Calculated Fermi velocity, density of states near the Fermi level and degree of spin polarisation near the Fermi level of crystals that contain silver

The table lists the Fermi velocity, density of states near the Fermi level and degree of spin polarisation near the Fermi level of 11 crystals that contain silver, as calculated with LDA in SIESTA. Prior to these calculations, all structures were relaxed with PBE.

```
crystal    structure  mean Fermi velocity (×10⁵ m/s)  DOS within 0.2 eV of the Fermi level (states/eV per atom)  degree of spin polarisation (%)
CoAg2Sn      Heusler                             1.9                                                        1.5                            79.12
CoAg            R-3m                             2.9                                                        1.3                            76.34
CoAgPdPt        Pmmm                             2.3                                                        1.6                            74.51
CoAgAu2         Pmm2                             2.6                                                        1.1                            72.70
CoCu2Ag         Cmmm                             3.0                                                        0.9                            66.64
CoCu2Ag         C2/m                             2.8                                                        1.0                            64.11
Ni2AgAu         C2/m                             2.7                                                        1.2                            61.43
CoAg           P-3m1                             4.4                                                        0.6                            51.73
VAg3      Cu3Au type                             3.3                                                        0.7                            38.37
Co2AgIr         P3m1                             3.2                                                        0.9                             8.85
Co2AgRu         P3m1                             3.0                                                        1.0                             4.86
```

Where the Fermi velocity is higher, the degree of spin polarisation near the Fermi level is mostly lower. An exception is found in CoAg (P-3m1) and Co2AgRu: the Fermi velocity of CoAg (P-3m1) is higher (4.4 ×10⁵ m/s against 3.0 ×10⁵ m/s), yet its degree of spin polarisation near the Fermi level is higher (51.73 % against 4.86 %).

A further exception is found for CoAg (R-3m) and CoAgAu2: the Fermi velocity of CoAg (R-3m) is higher (2.9 ×10⁵ m/s against 2.6 ×10⁵ m/s), yet its degree of spin polarisation near the Fermi level is higher (76.34 % against 72.70 %). The lowest degree of spin polarisation near the Fermi level was calculated for Co2AgRu and the highest for CoAg2Sn, with values of 4.86 % and 79.12 % respectively.